**The product of resistivity and mean free path and density of crystals that contain gold from calculation**

Calculations with PBEsol in GPAW 26.7.0 gave the product of resistivity and mean free path and density for 6 crystals that contain gold, which are tabulated below.

| crystal | structure | resistivity × mean free path (×10⁻¹⁶ Ω m²) | density (g/cm³) |
|---|---|---|---|
| AuIr | CsCl type | 4.8 | 20.620 |
| AuGe2 | fluorite | 8.0 | 9.498 |
| AuPd | R-3m | 9.1 | 15.822 |
| AgAu | Pmma | 10.0 | 14.938 |
| Al2CuAu | P3m1 | 10.7 | 8.549 |
| BaIn2AuGe | I4mm | 21.1 | 8.402 |

The data showed a general tendency for the density to be lower where the product of resistivity and mean free path was larger. The comparison of AuPd with AuGe2 ran counter to this: a product of resistivity and mean free path of 9.1 ×10⁻¹⁶ Ω m² against 8.0 ×10⁻¹⁶ Ω m² came with a density of 15.822 g/cm³ against 9.498 g/cm³, so the density of AuPd was higher. The highest density in the table was found for AuIr, at 20.620 g/cm³, and the lowest for BaIn2AuGe, at 8.402 g/cm³.